Lattice parameter c and maximum zone-centre phonon frequency without LO shift of crystals of space group I-42d that contain sulfur

The table below lists lattice parameter c and maximum zone-centre phonon frequency without LO shift for 17 crystals of space group I-42d that contain sulfur. All values were calculated with r2SCAN in the unnamed plane-wave code.

```
crystal    c (Å)  max. phonon at Γ, no LO shift (cm⁻¹)
MgCdS2   11.5422                                349.62
LiInS2   11.2270                                373.07
MgHgS2   11.6382                                356.15
GaAuS2   10.5938                                354.31
InAuS2   11.4864                                312.27
GaCuS2   10.5134                                360.81
Mg2SeS   11.5877                                334.99
CuInS2   11.1321                                319.91
AlCuS2   10.4766                                442.12
AlAgS2   10.3448                                440.80
AlAuS2   10.5455                                445.25
CuBS2     9.0430                                653.25
AgGaS2   10.3916                                358.97
CuBiS2   11.2936                                272.56
MgZnS2   11.0077                                356.20
Cd2SeS   11.9984                                275.38
Zn2SeS   11.0445                                311.59
```

The maximum zone-centre phonon frequency without LO shift ranges from 272.56 cm⁻¹ for CuBiS2 to 653.25 cm⁻¹ for CuBS2. The lattice parameter c and the maximum zone-centre phonon frequency without LO shift broadly move in opposite directions: where the lattice parameter c is larger, the maximum zone-centre phonon frequency without LO shift is mostly lower. Compare MgHgS2 and Zn2SeS: the lattice parameter c is larger for MgHgS2 (11.6382 Å against 11.0445 Å), while the maximum zone-centre phonon frequency without LO shift of MgHgS2 is higher (356.15 cm⁻¹ against 311.59 cm⁻¹). Another counterexample comes from LiInS2 and GaAuS2. Although LiInS2 shows the larger lattice parameter c of the two, at 11.2270 Å against 10.5938 Å, its maximum zone-centre phonon frequency without LO shift is higher, with 373.07 cm⁻¹ for LiInS2 and 354.31 cm⁻¹ for GaAuS2.